**Calculated values of Debye temperature, Poisson's ratio and effective hole mass for crystals of space group C2/m**

Using VASP, we computed the Debye temperature, Poisson's ratio and effective hole mass of 7 crystals of space group C2/m at the r2SCAN level. The results are listed in the table.

```
crystal  elastic Debye temperature (K)  Poisson's ratio  hole mass (mₑ)
Sc3AlN4                         916.80           0.2086           0.398
MgVS2                           530.21           0.2288           1.360
Sc3GaN4                         780.74           0.2372           0.468
MgV2O6                          409.35           0.2462           3.711
Nb2O5                           336.51           0.3262           1.917
TiO2                            627.44           0.3470           3.765
V2Cd2O7                         352.41           0.3564           2.073
```

A higher Poisson's ratio is, for most of the crystals, accompanied by a larger effective hole mass. This trend is not without exceptions. Sc3GaN4 has a higher Poisson's ratio than MgVS2 (0.2372 against 0.2288), yet its effective hole mass is smaller (0.468 mₑ against 1.360 mₑ). Of all entries, the effective hole mass is largest for TiO2, at 3.765 mₑ, and smallest for Sc3AlN4, at 0.398 mₑ.